The table lists effective electron mass, effective hole mass and minimum direct gap for 11 crystals of four elements, calculated with mBJ in VASP. The geometries are those relaxed beforehand with r2SCAN. Unlike the other values, the mean atomic mass follows directly from the formula.

| crystal | structure | electron mass (mₑ) | hole mass (mₑ) | minimum direct gap (eV) | mean atomic mass (u) |
|---|---|---|---|---|---|
| Na2La2Si3O10 | I4/mmm | 4.6 | 1.2 | 4.194 | 33.4 |
| Li2CdSnS4 | Pmn2_1 | 0.4 | 0.9 | 3.158 | 46.7 |
| SrCa2Ti3O9 | Amm2 | 0.9 | 1.4 | 3.269 | 30.4 |
| Cs2SnPbF6 | P4/mmm | 0.5 | 0.4 | 2.865 | 70.6 |
| CaAlSbO | P6_3mc | 0.3 | 0.3 | 2.488 | 51.2 |
| Si5Ge2PbC4 | R3 | 0.6 | 0.4 | 0.706 | 45.1 |
| LaScCdO4 | I4mm | 1.4 | 1.1 | 2.252 | 51.5 |
| La2Lu2N3F3 | Pm | 1.4 | 1.3 | 2.977 | 72.7 |
| MgZn2CdS4 | P3m1 | 0.3 | 0.8 | 3.191 | 49.5 |
| Sr2HfTiO6 | Amm2 | 3.2 | 1.6 | 3.938 | 49.8 |
| K2SnPbF6 | P4/mmm | 0.6 | 0.4 | 3.179 | 51.8 |

As a rule, where the effective hole mass is larger, the effective electron mass is larger too. Not every pair follows the rule. The effective hole mass of Li2CdSnS4 is larger than that of Si5Ge2PbC4, 0.9 mₑ against 0.4 mₑ, yet its effective electron mass, 0.4 mₑ, is smaller than that of Si5Ge2PbC4, 0.6 mₑ. Splitting the table gives a mean effective hole mass of 0.4 mₑ for the 3 crystals that contain lead and 1.1 mₑ for the rest. The effective hole mass is largest for Sr2HfTiO6, at 1.6 mₑ, and smallest for CaAlSbO, at 0.3 mₑ.

The calculations say nothing about whether all these crystals can be made, and some of them are known only on paper.